### Density and Young's modulus for crystals that contain arsenic

This table lists density and Young's modulus for 16 crystals that contain arsenic. All values were calculated with GFN1-xTB in tblite.

\begin{tabular}{lrrr}
\hline
crystal & structure & density (g/cm³) & Young's modulus (GPa) \\
\hline
In8As3P5 & Pm & 4.97 & 57.2 \\
Ga4SbAs5 & Cm & 5.43 & 69.9 \\
GaAlAs2 & P4/mmm & 5.71 & 73.5 \\
Al4GaAs5 & Imm2 & 4.14 & 73.9 \\
GaAlAs2 & Pmc2\_1 & 4.49 & 76.2 \\
Ga4SbAsP2 & P-42m & 4.58 & 77.1 \\
Al2Ga2SbAsP2 & C2 & 4.06 & 79.9 \\
Al2Ga2SbAsP2 & P-4 & 4.07 & 79.9 \\
Ga4In2As3P3 & Cm & 4.81 & 80.5 \\
Al2Ga3As3P2 & Cm & 4.04 & 84.5 \\
Al6SbAsP4 & Cm & 3.06 & 85.3 \\
Al8AsP7 & P3m1 & 2.46 & 92.6 \\
Al6AsP5 & C222 & 2.53 & 92.7 \\
Al5AsP4 & Cm & 2.58 & 93.2 \\
Ga5AsP4 & Imm2 & 3.99 & 94.5 \\
B5SbAs2P2 & Imm2 & 4.86 & 279.9 \\
\hline
\end{tabular}

Crystals with a higher Young's modulus mostly have a lower density. B5SbAs2P2 and Al2Ga2SbAsP2 (C2) run against this tendency. The Young's modulus of B5SbAs2P2 is higher, at 279.9 GPa against 79.9 GPa. Yet its density is higher, at 4.86 g/cm³ against 4.06 g/cm³. The Young's modulus ranges from 57.2 GPa for In8As3P5 to 279.9 GPa for B5SbAs2P2. Al5AsP4 and Ga5AsP4 have nearly the same Young's modulus, 93.2 GPa and 94.5 GPa. Their densities differ clearly, at 2.58 g/cm³ and 3.99 g/cm³.